Volume per atom and net spin moment per atom of crystals of space group Amm2 that contain cobalt

For 7 crystals of space group Amm2 that contain cobalt I have computed the volume per atom and net spin moment per atom with PBE, using VASP. The results are collected in the table below. Unlike the other columns, the mean atomic mass requires no calculation of the kind described here, since it is fixed by the formula.

```
crystal      volume per atom (Å³)  net moment per atom (μB)  mean atomic mass (u)
ScAlCo                       15.5                      0.05                  43.6
ZrAlCo                       15.5                      0.00                  59.0
Nb3Mn2CoSi3                  13.9                      0.25                  59.1
CoCu2Mo                      12.6                      0.11                  70.5
Fe2Co2NiPt                   12.2                      1.68                  80.6
Al5CoPt3Ru                   13.8                      0.05                  88.0
HfAlCo                       15.2                      0.00                  88.1
```

The mean net spin moment per atom is 0.03 μB for the 4 crystals that contain aluminium and 0.68 μB for all the others. On the whole, crystals with a larger net spin moment per atom have a smaller volume per atom, although there are exceptions. Consider ScAlCo and HfAlCo. The net spin moment per atom is 0.05 μB for ScAlCo and 0.00 μB for HfAlCo, so ScAlCo has the larger net spin moment per atom. Its volume per atom, however, is larger: 15.5 Å³, as against 15.2 Å³.